### Values of density, volume per atom and formation energy in crystals that contain iron

Using UPET and PET-OMat-S, we obtained the density, volume per atom and formation energy of 10 crystals that contain iron, listed in the table that follows. The mean atomic mass needs no calculation beyond the formula of each crystal. The calculations do not establish that every crystal in this set can be made. Some exist only on paper.

| crystal | mean atomic mass (u) | density (g/cm³) | volume per atom (Å³) | formation energy (eV/atom) |
|---|---|---|---|---|
| FeSbS (P2_1/c) | 70 | 6.98 | 16.63 | −0.37 |
| Fe3Co4Ni2Si3 (P-3m1) | 50 | 7.53 | 11.11 | −0.33 |
| FeCoNi2B2 (Fmm2) | 42 | 8.03 | 8.75 | −0.26 |
| Fe6CoNi (Amm2) | 57 | 8.16 | 11.52 | −0.01 |
| Fe2Ni3 (I4/mmm) | 58 | 8.38 | 11.40 | 0.02 |
| FeCo7 (P4/mmm) | 59 | 8.86 | 10.97 | 0.01 |
| InFe2Pb (Imm2) | 108 | 9.52 | 18.91 | 0.21 |
| Fe2NiPd5 (I4/mmm) | 88 | 10.34 | 14.11 | −0.08 |
| MnFe2Ni5Pt2 (P4mm) | 85 | 11.44 | 12.34 | −0.06 |
| Fe2Pt (CdI2 type) | 102 | 12.56 | 13.52 | −0.02 |

Looking at the volume per atom, the largest value belongs to InFe2Pb (18.91 Å³) and the smallest to FeCoNi2B2 (8.75 Å³). Crystals with a larger volume per atom mostly show a higher mean atomic mass too, although not every pair need follow this. One departure concerns FeSbS and Fe2Pt. With 16.63 Å³, FeSbS has a larger volume per atom than Fe2Pt with 13.52 Å³, but its mean atomic mass is lower: 70 u compared with 102 u. Averaged over the 4 crystals that contain cobalt, the volume per atom is 10.59 Å³. For the remaining crystals it is 14.48 Å³.